For 10 films that contain oxygen, we worked out the surface energy and mean nearest-neighbour distance. The method was PET-OMat-S, and the program was UPET. The table shows the values.

| crystal | crystal structure | film | surface energy (J/m²) | mean nearest-neighbour distance (Å) |
|---|---|---|---|---|
| IrWO4(010) | Cmmm | 13.4 Å | 1.20 | 2.004 |
| HfSiO4(110) | I4_1/amd | 7.0 Å | 1.22 | 1.730 |
| BaZnO2(10-10) | P3_121 | 11.9 Å | 0.76 | 2.101 |
| Rb2SnO2(100) | P2_12_12_1 | 8.8 Å | 0.19 | 2.344 |
| ZrHfO4(010) | Cmmm | 13.8 Å | 0.88 | 2.025 |
| Ge2N2O(110) | Cmc2_1 | 9.8 Å | 1.31 | 1.791 |
| Gd2O3(0001) | P-3m1 | 5.8 Å | 0.70 | 2.330 |
| PdAs2O6(11-20) | P-31m | 9.8 Å | 0.83 | 1.846 |
| ZnWO4(001) | P2/c | 4.9 Å | 0.73 | 1.833 |
| NaCoO2(11-20) | R-3m | 5.8 Å | 1.07 | 2.000 |

Rb2SnO2(100) has the largest mean nearest-neighbour distance in the table, at 2.344 Å. HfSiO4(110) has the smallest mean nearest-neighbour distance, at 1.730 Å. Crystals with a larger mean nearest-neighbour distance mostly have a lower surface energy. This is a trend, not a strict rule. IrWO4(010) and ZnWO4(001) go against this trend. The mean nearest-neighbour distance of IrWO4(010) is larger (2.004 Å against 1.833 Å). But its surface energy is higher (1.20 J/m² against 0.73 J/m²). Compare Rb2SnO2(100) and Gd2O3(0001). Their mean nearest-neighbour distance is nearly equal, at 2.344 Å and 2.330 Å. Their surface energy differs clearly, at 0.19 J/m² and 0.70 J/m².